### The density of states near the Fermi level, maximum shift of a host atom, defect formation energy and outward shift of the neighbours of selected titanium vacancies in crystals that contain nitrogen, as calculated

What follows is a table of density of states near the Fermi level, maximum shift of a host atom, defect formation energy and outward shift of the neighbours for 9 titanium vacancies in crystals that contain nitrogen, computed with Quantum ESPRESSO at the PBEsol level.

```
crystal     crystal structure                                              defect  DOS within 0.4 eV of the Fermi level (states/eV per atom)  max. shift of a host atom (Å)  defect formation energy (eV)  mean outward shift of neighbours (Å)
Ti4C3N                  Pm-3m          Ti vacancy (next to 6 C), cell of 31 atoms                                                        0.3                          0.036                           8.4                                   0.0
ZrTiN2                  P-6m2                        Ti vacancy, cell of 35 atoms                                                        0.3                          0.125                           5.1                                   0.1
Ti5C2N3                  R-3m          Ti vacancy (site 2 of 3), cell of 39 atoms                                                        0.3                          0.072                           4.5                                   0.1
Ti5CN4                   C2/m  Ti vacancy (next to 1 C and 5 N), cell of 29 atoms                                                        0.3                          0.108                           4.4                                   0.1
Ti2N                 I4_1/amd                        Ti vacancy, cell of 29 atoms                                                        0.6                          0.118                           4.1                                   0.0
Ti2AlN               P6_3/mmc                        Ti vacancy, cell of 31 atoms                                                        0.4                          0.076                           3.9                                   0.1
Zr2TiN3                  P2/m                        Ti vacancy, cell of 23 atoms                                                        0.3                          0.149                           3.2                                   0.1
ZrTi2N3                I4/mmm                        Ti vacancy, cell of 29 atoms                                                        0.3                          0.151                           3.1                                   0.1
Hf2Ti2NbN5                 Cm          Ti vacancy (site 2 of 2), cell of 29 atoms                                                        0.3                          0.127                           2.9                                   0.1
```

The maximum shifts of a host atom and defect formation energies in the table broadly move in opposite directions, so that a crystal with a larger maximum shift of a host atom usually has a lower defect formation energy. Set against the Ti vacancy in Ti2AlN, the Ti vacancy in ZrTiN2 breaks the pattern: with 0.125 Å its maximum shift of a host atom is larger than the 0.076 Å of the Ti vacancy in Ti2AlN, but with 5.1 eV its defect formation energy is higher than the 3.9 eV of the Ti vacancy in Ti2AlN. The mean defect formation energy is 5.8 eV among the 3 crystals that contain carbon and 3.7 eV among the rest.

The energies listed for the defects assume that the defects are neutral and that atoms are exchanged with the pure elements.